Table of mean nearest-neighbour distance and surface energy for films that contain silicon

The table lists 9 films that contain silicon with their mean nearest-neighbour distance and surface energy. Every value comes from my r2SCAN calculations in VASP.

```
crystal          crystal structure   film  mean nearest-neighbour distance (Å)  surface energy (J/m²)
CoSi(001)                    P2_13  6.6 Å                               2.2839                  2.094
HfTiSi2(010)                P2_1/m  3.7 Å                               2.5247                  2.000
PdPtSi2(010)                P2_1/m  7.1 Å                               2.3791                  1.539
HfSiC2(11-20)                  R3m  8.2 Å                               1.9272                  1.641
TiNbSi2Ge2(100)                 C2  4.3 Å                               2.5150                  1.451
ZnSiN2(100)                 Pna2_1  7.9 Å                               1.7426                  2.119
CaLi2SiO4(100)               I-42m  5.0 Å                               1.7717                  1.117
CoNiSi4(100)                  Pmmn  5.6 Å                               2.2905                  1.810
CrSi2(0001)                 P6_222  4.2 Å                               2.4453                  1.765
```

As far as I can tell, knowing the mean nearest-neighbour distance of a crystal in this set tells you little about its surface energy.